Computed density, lattice parameter a and bulk modulus for crystals of the CsCl type that contain rhodium

For 6 crystals of the CsCl type that contain rhodium, we calculated the density, lattice parameter a and bulk modulus with PBE in Quantum ESPRESSO, and the results are collected in the table below.

| crystal | density (g/cm³) | a (Å) | bulk modulus (GPa) |
|---|---|---|---|
| MgRh | 6.95 | 3.120 | 117 |
| AlRh | 7.97 | 3.002 | 196 |
| ZrRh | 9.02 | 3.293 | 166 |
| MnRh | 9.40 | 3.033 | 186 |
| FeRh | 9.68 | 3.008 | 196 |
| InRh | 10.70 | 3.233 | 153 |

Across the table, bulk modulus and lattice parameter a broadly move in opposite directions. One departure from this trend involves ZrRh and MgRh: although the bulk modulus of ZrRh is higher (166 GPa versus 117 GPa), its lattice parameter a, 3.293 Å, is larger than that of MgRh, 3.120 Å.